### Overview of ionisation energy, band gap and electron affinity for films that contain indium

I've put the ionisation energy, band gap and electron affinity of 12 films that contain indium into the table below. The figures come from PBE+D4 calculations run in VASP 6.6.1. The structures had already been relaxed with PBEsol before any of these calculations.

```
crystal            crystal structure                     film  ionisation energy (eV)  band gap (eV)  electron affinity (eV)
InAs(110)                          –   9 Å, As at the surface                     4.9            0.9                   4.016
In2AsP(11-20)                    R3m                    8.4 Å                     5.0            1.1                   3.944
InN(11-20)                  wurtzite                    5.3 Å                     5.2            0.4                   4.777
GaInO3(0001)                     R-3                   18.8 Å                     6.2            1.8                   4.407
InS(001)                        Pnnm                    7.9 Å                     5.5            1.3                   4.213
GaIn2SbAs2(11-20)               P3m1                    4.3 Å                     5.0            1.4                   3.663
GaInAsP(11-20)                  P3m1                    8.1 Å                     5.2            1.5                   3.735
Ga5In2N7(110)                      –  11 Å, In at the surface                     4.7            0.2                   4.420
In2PN(110)                         –    8 Å, N at the surface                     4.8            0.2                   4.575
LiInAsCl(11-20)                  R3m                    8.4 Å                     5.2            1.6                   3.564
In3Sb2As(010)                   Imm2                    6.8 Å                     4.7            0.3                   4.453
In2SbP(110)                        –   8 Å, Sb at the surface                     4.2            0.5                   3.706
```

Broadly, the larger the band gap, the higher the ionisation energy, though the rule is not strict. In2SbP(110) has a larger band gap than In2PN(110) (0.5 eV against 0.2 eV), but its ionisation energy, 4.2 eV, is lower than that of In2PN(110), 4.8 eV.